The table below lists the mean nearest-neighbour distance, ionisation energy, band gap and electron affinity of 8 sheets that contain mercury, all calculated with PBEsol in VASP.

```
crystal	mean nearest-neighbour distance (Å)	ionisation energy (eV)	band gap (eV)	electron affinity (eV)
NbHgSeS2	2.3339	5.99	1.4	4.63
CdHgCl4	2.6398	7.58	2.8	4.83
HgGeCl6	2.3556	7.44	2.5	4.93
HgBiSeS2	2.4222	5.06	0.7	4.32
HgPSeS2	2.1563	5.93	1.7	4.25
MgHgCl4	2.5379	7.52	2.8	4.71
CaHgCl4	2.6927	7.64	2.6	4.99
HgPbBr4	2.8585	6.74	2.0	4.78
```

For band gap, the 3 crystals that contain sulfur average 1.3 eV, against 2.5 eV for the others. Where the ionisation energy is higher, the band gap is mostly larger too. CaHgCl4 and MgHgCl4 go against this tendency. CaHgCl4 has the higher ionisation energy (7.64 eV against 7.52 eV), yet its band gap is smaller than that of MgHgCl4: 2.6 eV compared with 2.8 eV.